Calculated Poisson's ratio, elastic constant C44 and transverse speed of sound of crystals of four elements

We calculate the Poisson's ratio, elastic constant C44 and transverse speed of sound of 11 crystals of four elements with SevenNet-0, using SevenNet 0.13.0, and collect the results in the table below.

```
crystal       structure  Poisson's ratio  C44 (GPa)  transverse speed of sound (km/s)
Ag2HgSiTe4        I-42m           0.3986         11                              1.16
NaBiTeSe            R3m           0.3114         12                              1.46
Ga2CuAgSe4          I-4           0.3575         23                              1.75
Mn2Fe2Co3Pt7       P4mm           0.2535         77                              1.82
GaInBi2O6            R3           0.3260         37                              2.11
NaTi4BiO8           R3m           0.3986         12                              2.24
ScFeBi2O6            R3           0.2849         38                              2.29
Ti2FeNiO6            R3           0.4026         15                              2.39
ZrTiZn2O6            R3           0.3083         37                              2.81
KHf2BiO6         P4/mmm           0.2959         64                              3.07
LaYAl2O6          P-3m1           0.3548        107                              3.23
```

LaYAl2O6 gives the highest elastic constant C44, 107 GPa. At the other end, Ag2HgSiTe4 gives 11 GPa. Crystals with a higher Poisson's ratio mostly have a lower elastic constant C44. A comparison of LaYAl2O6 and ScFeBi2O6 runs against this tendency. LaYAl2O6 has the higher Poisson's ratio of the two (0.3548 against 0.2849), while its elastic constant C44 (107 GPa) is higher than that of ScFeBi2O6 (38 GPa). A further exception appears for Ga2CuAgSe4 and NaBiTeSe. Although Ga2CuAgSe4 has the higher Poisson's ratio, with 0.3575 against 0.3114 for NaBiTeSe, the calculation gives Ga2CuAgSe4 an elastic constant C44 of 23 GPa, which is higher than the 12 GPa of NaBiTeSe.